The table below lists the outward shift of the neighbours and gap between filled and empty levels of 18 point defects in crystals that contain zinc, calculated with PBEsol in VASP.

| crystal | crystal structure | defect | mean outward shift of neighbours (Å) | gap between filled and empty levels (eV) |
|---|---|---|---|---|
| MgZn2Te3 | P-4m2 | Zn vacancy (site 2 of 2), cell of 23 atoms | -0.188 | 0.0 |
| Zn2CdHgS4 | R3m | Hg vacancy, cell of 31 atoms | -0.224 | 0.0 |
| ZnCu2GeTe4 | I-42m | Te-on-Cu antisite, −0.5% biaxial strain in the (001) plane, cell of 32 atoms | 0.284 | 0.0 |
| CaZn2P2 | C2/m | Zn vacancy, +1.5% biaxial strain in the (10-10) plane, cell of 29 atoms | 0.009 | 0.0 |
| ZnTe | wurtzite | Zn-on-Te antisite, cell of 36 atoms | -0.086 | 0.0 |
| ZnS | zinc blende | Zn-on-S antisite, cell of 32 atoms | 0.121 | 0.0 |
| ZrZnO3 | R3c | Zr vacancy, cell of 39 atoms | 0.201 | 0.0 |
| Mg2Zn3O5 | Cm | Zn vacancy (site 2 of 3), cell of 29 atoms | 0.219 | 0.0 |
| MgZnCd2O4 | Pm | Zn-on-Cd antisite (site 1 of 2), cell of 32 atoms | -0.183 | 0.5 |
| Zn4CdTe5 | R3m | Cd-on-Zn antisite (site 3 of 4), cell of 30 atoms | 0.136 | 0.9 |
| ZnCdSe2 | P-4m2 | Se vacancy, cell of 31 atoms | -0.131 | 1.3 |
| ZnBe2CdO4 | Pm | O vacancy (site 4 of 4), cell of 31 atoms | 0.321 | 1.3 |
| Zn2SeS | P-4m2 | S-on-Se antisite, cell of 32 atoms | -0.089 | 1.6 |
| MgZn4SeS4 | R3m | S vacancy (site 3 of 4), cell of 29 atoms | -0.231 | 1.6 |
| ZnSnO3 | R32 | O vacancy (site 1 of 2), cell of 39 atoms | 0.003 | 1.6 |
| CdZnS2 | P-4m2 | S vacancy, cell of 31 atoms | -0.149 | 1.7 |
| Zn3P2S8 | P-4n2 | S vacancy (3-fold site), cell of 25 atoms | 0.105 | 1.8 |
| Zn2SiGeN4 | Pc | Si-on-Ge antisite, cell of 32 atoms | -0.093 | 2.8 |

The data showed no consistent trend between the gap between filled and empty levels and the outward shift of the neighbours.